**Band gaps of crystals that contain scandium**

For 12 crystals that contain scandium, band gaps were computed. The method was PBE, and the program was GPAW 26.7.0. The table shows the results. The structures used here come from a relaxation with LDA. That step came first. The mean atomic mass comes from the formula, not from the calculations.

| crystal | structure | mean atomic mass (u) | band gap (eV) |
|---|---|---|---|
| Sc3AuN | Pm-3m | 69 | 0.00 |
| Sc2InN3 | I4/mmm | 41 | 0.49 |
| ScAlN2 | Cm | 25 | 1.33 |
| ScAlO3 | cubic perovskite | 24 | 1.48 |
| ScInN2 | C2/m | 47 | 1.50 |
| ScAlInN3 | P3m1 | 38 | 1.72 |
| Sc2AlGaIn2N6 | C2 | 42 | 2.28 |
| ScTaO4 | P-4m2 | 48 | 2.58 |
| Sc2TiZnO6 | R3 | 30 | 3.28 |
| RbScO2 | R-3m | 41 | 3.38 |
| ScGa3O6 | R3 | 35 | 3.68 |
| Sc3GaO6 | R3 | 30 | 4.46 |

- The band gap is largest for Sc3GaO6 (4.46 eV) and smallest for Sc3AuN (0.00 eV).
- Here the band gap says little about the mean atomic mass. No clear trend is seen.
- The crystals that contain oxygen number 6. Their band gap is 3.14 eV on average, against 1.22 eV for the others.
- Compare ScAlO3 and ScInN2. The band gap is 1.48 eV and 1.50 eV, nearly equal. The mean atomic mass is 24 u and 47 u, clearly different.

Band gaps calculated with PBE are usually smaller than measured ones.